### Crystals of space group C2 that contain tellurium: formation energy, lattice parameter a and band gap

The table lists the formation energy, lattice parameter a and band gap of 7 crystals of space group C2 that contain tellurium, all calculated with PBE in the unnamed code.

```
crystal       formation energy (eV/atom)  a (Å)  band gap (eV)
CsNiAs2Te7                       -0.1159  11.03            0.0
CsMnAs2Te7                       -0.1480  10.91            0.0
CsVAs2Te7                        -0.1705  10.77            0.0
Pb4Te2SeS                        -0.4555   8.95            0.6
AlInHgTe2Se2                     -0.4557   8.52            0.8
GaAuGeTe2Se2                     -0.2355   8.32            0.3
ZnHg2Te3                         -0.1816   7.50            0.6
```

Where the band gap was larger, the lattice parameter a was usually smaller. Pb4Te2SeS and GaAuGeTe2Se2 went against this. With a band gap of 0.6 eV, Pb4Te2SeS exceeded GaAuGeTe2Se2, at 0.3 eV, yet the lattice parameter a of Pb4Te2SeS was 8.95 Å and thus larger than the 8.32 Å of GaAuGeTe2Se2. Of the crystals in the table, CsNiAs2Te7 had the largest lattice parameter a, at 11.03 Å, and ZnHg2Te3 the smallest, at 7.50 Å. A mean lattice parameter a of 10.90 Å was found for the 3 crystals that contain caesium, compared with 8.32 Å for the remaining ones.